### Maximum atomic spin moment and change in volume per atom of point defects in crystals that contain manganese: Calculated Values

The maximum atomic spin moment and change in volume per atom of 14 point defects in crystals that contain manganese were computed in the unnamed code at the PBEsol level and are listed here.

<table>
<tr><th>crystal</th><th>crystal structure</th><th>defect</th><th>max. spin moment of an atom (μB)</th><th>change in volume (%)</th></tr>
<tr><td>MnFe3Ni2Pt2</td><td>Pmmm</td><td>Pd-doped, cell of 32 atoms</td><td>2.999</td><td>-0.100</td></tr>
<tr><td>MnPt7</td><td>Fm-3m</td><td>Mg-doped, cell of 32 atoms</td><td>3.955</td><td>0.294</td></tr>
<tr><td>MnNi3O4</td><td>P2/m</td><td>Fe-doped, cell of 32 atoms</td><td>3.745</td><td>-0.278</td></tr>
<tr><td>Mn4Si3Ge</td><td>R3</td><td>16.7% As</td><td>1.155</td><td>1.203</td></tr>
<tr><td>MnGa4</td><td>Im-3m</td><td>Fe-doped, cell of 30 atoms</td><td>2.140</td><td>-0.807</td></tr>
<tr><td>MnFe2Co</td><td>P4mm</td><td>25% Ti</td><td>2.583</td><td>1.931</td></tr>
<tr><td>LiMnAs</td><td>P4/nmm</td><td>Cu-doped, cell of 24 atoms</td><td>3.342</td><td>-1.703</td></tr>
<tr><td>MnFeNi5Pt</td><td>Immm</td><td>Cu-doped, cell of 32 atoms</td><td>3.152</td><td>-1.270</td></tr>
<tr><td>MnGaCu2Te4</td><td>I-4</td><td>Sn-doped, cell of 32 atoms</td><td>3.842</td><td>1.657</td></tr>
<tr><td>MnPt3</td><td>Cu3Au type</td><td>11.1% Co</td><td>3.786</td><td>-0.219</td></tr>
<tr><td>MnAl</td><td>P4/mmm</td><td>10% Ga</td><td>2.307</td><td>-0.066</td></tr>
<tr><td>BaMn2P2</td><td>I4/mmm</td><td>Se-doped, cell of 25 atoms</td><td>1.367</td><td>0.663</td></tr>
<tr><td>MnFeCo2Ni4</td><td>Pmm2</td><td>12.5% Cu</td><td>3.019</td><td>0.405</td></tr>
<tr><td>MgMn4O6</td><td>P-1</td><td>Fe-doped, cell of 33 atoms</td><td>3.608</td><td>-0.383</td></tr>
</table>

The largest maximum atomic spin moment in the table belongs to Mg-doped MnPt7, at 3.955 μB, and the smallest to Mn4Si3Ge with 16.7% As, at 1.155 μB. Sorting by the maximum atomic spin moment leaves the change in volume per atom without a clear pattern. The maximum atomic spin moment barely differs between Sn-doped MnGaCu2Te4 (3.842 μB) and MnPt3 with 11.1% Co (3.786 μB), while the change in volume per atom does: 1.657 % against -0.219 %.